For 6 crystals that contain strontium, mean nearest-neighbour distance, density and band gap were computed with SOGGA, using VASP 6.6.1, and are collected below. Unlike the other columns, the mean atomic mass was not obtained from the calculations. It follows from the formula.

| crystal | structure | mean nearest-neighbour distance (Å) | density (g/cm³) | mean atomic mass (u) | band gap (eV) |
|---|---|---|---|---|---|
| SrTiO3 | cubic perovskite | 2.1058 | 5.179 | 37 | 1.814 |
| SrTiO3 | R-3 | 1.9991 | 4.697 | 37 | 3.706 |
| Sr2ScBiO6 | R-3 | 2.1659 | 6.365 | 53 | 2.211 |
| SrCaTi2O6 | P4/mmm | 2.0845 | 4.597 | 32 | 1.833 |
| SrGaSiH | P3m1 | 2.0950 | 4.350 | 47 | 0.172 |
| BaSrScBiO6 | R3 | 2.1907 | 6.768 | 57 | 2.061 |

Looking down the density column, the values run from 4.350 g/cm³ for SrGaSiH to 6.768 g/cm³ for BaSrScBiO6. Crystals with a larger mean nearest-neighbour distance tend to have a higher density as well, though not in every case. Compared with SrTiO3 (R-3), SrGaSiH has a larger mean nearest-neighbour distance, 2.0950 Å against 1.9991 Å, and nevertheless a lower density, 4.350 g/cm³ against 4.697 g/cm³. The 3 crystals that contain titanium have a mean density of 4.824 g/cm³, against 5.828 g/cm³ for the rest.